## Films that contain aluminium: mean nearest-neighbour distance and surface energy

The table below lists the mean nearest-neighbour distance and surface energy of 20 films that contain aluminium. All values were calculated with SevenNet-l3i5+D3(BJ) in SevenNet 0.13.0.

```
crystal             crystal structure    film  mean nearest-neighbour distance (Å)  surface energy (J/m²)
AlIn2SbAs2(100)                  Imm2   4.3 Å                                2.597                    0.6
AlSb(110)                 zinc blende   8.7 Å                                2.646                    0.7
Al2In3As3P2(11-20)                R3m   4.1 Å                                2.459                    0.7
AlAgS2(110)                     I-42d   9.9 Å                                2.295                    0.7
AlGaO3(100)                      C2/m  17.7 Å                                1.813                    0.7
AlIn2AsP2(010)                     Cm   4.1 Å                                2.410                    0.7
GaAlP2(11-20)                     R3m   3.9 Å                                2.312                    0.9
AlGa3As2P2(010)                    Cm   7.9 Å                                2.361                    1.0
Al2GaP3(010)                       Cc  17.5 Å                                2.340                    1.1
AlInCdO4(11-20)                   R3m   8.4 Å                                1.980                    1.1
AlCuNCl(11-20)                   P3m1   8.1 Å                                1.971                    1.1
AlInCu2O4(010)                   C2/m   4.5 Å                                1.857                    1.2
YAlO3(11-20)                     R-3c   7.9 Å                                1.939                    1.6
Al2SiGeO7(010)                     Cm   7.8 Å                                1.728                    1.8
Al2O3(001)                       C2/m  16.3 Å                                1.777                    1.8
LiAlO2(001)                  P4_12_12   6.3 Å                                1.753                    1.9
Ga3AlN4(010)                       Cm   6.4 Å                                1.870                    2.1
AlGa2N3(11-20)                   P3m1   9.5 Å                                1.884                    2.3
AlN(110)                  zinc blende   9.3 Å                                1.850                    2.7
Al5GaN6(10-10)                   P31m   4.7 Å                                1.838                    2.7
```

With mean nearest-neighbour distances of 1.813 Å and 1.838 Å, AlGaO3(100) and Al5GaN6(10-10) are close in mean nearest-neighbour distance. In surface energy they are far apart, at 0.7 J/m² and 2.7 J/m². Where the mean nearest-neighbour distance is larger, the surface energy is mostly lower. The tendency does not hold for Al2GaP3(010) and AlGaO3(100). Of the two, Al2GaP3(010) has the larger mean nearest-neighbour distance, at 2.340 Å compared with 1.813 Å. Its surface energy, however, is higher: 1.1 J/m² compared with 0.7 J/m². Among the 5 entries that contain nitrogen, the mean surface energy is 2.2 J/m². Among the other entries, it is 1.1 J/m².